**Maximum shift of a host atom and defect formation energy across germanium interstitials in crystals that contain germanium**

We ran PBE calculations in GPAW on 12 germanium interstitials in crystals that contain germanium, and the table shows the resulting maximum shift of a host atom and defect formation energy.

\begin{tabular}{lrrrr}
\hline
crystal & crystal structure & defect & max. shift of a host atom (Å) & defect formation energy (eV) \\
\hline
Ge2Sn & P-6m2 & Ge interstitial, cell of 37 atoms & 0.07 & 1.71 \\
GeAs & I4mm & Ge interstitial, cell of 33 atoms & 0.56 & 2.06 \\
Ge5Sn & P3m1 & Ge interstitial, cell of 25 atoms & 0.15 & 2.59 \\
ZnGeAs2 & I-42d & Ge interstitial, cell of 33 atoms & 1.70 & 2.67 \\
Si5Ge3 & P3m1 & Ge interstitial, cell of 33 atoms & 1.44 & 2.79 \\
SiGe3 & R-3m & Ge interstitial, cell of 33 atoms & 1.49 & 3.01 \\
Si5Ge & P3m1 & Ge interstitial, cell of 37 atoms & 1.43 & 3.12 \\
Si4Ge & Cm & Ge interstitial, cell of 31 atoms & 1.38 & 3.32 \\
Si3Ge & P3m1 & Ge interstitial, cell of 37 atoms & 1.41 & 3.44 \\
Si3Ge5 & P-43m & Ge interstitial, cell of 33 atoms & 0.15 & 3.57 \\
Si5Ge7 & Cm & Ge interstitial, cell of 37 atoms & 0.23 & 3.65 \\
Si5Ge2C3 & Cm & Ge interstitial, cell of 31 atoms & 1.20 & 4.53 \\
\hline
\end{tabular}

In this table the defect formation energy and the maximum shift of a host atom show no clear relation to each other. Of all the crystals in the table, the Ge interstitial in Si5Ge2C3 has the highest defect formation energy at 4.53 eV, while the Ge interstitial in Ge2Sn has the lowest at 1.71 eV. If we separate out the 8 crystals that contain silicon, their mean defect formation energy is 3.43 eV, against 2.26 eV for the remainder of the table. We consider only neutral defects, with energies taken for atoms exchanged with the pure elements.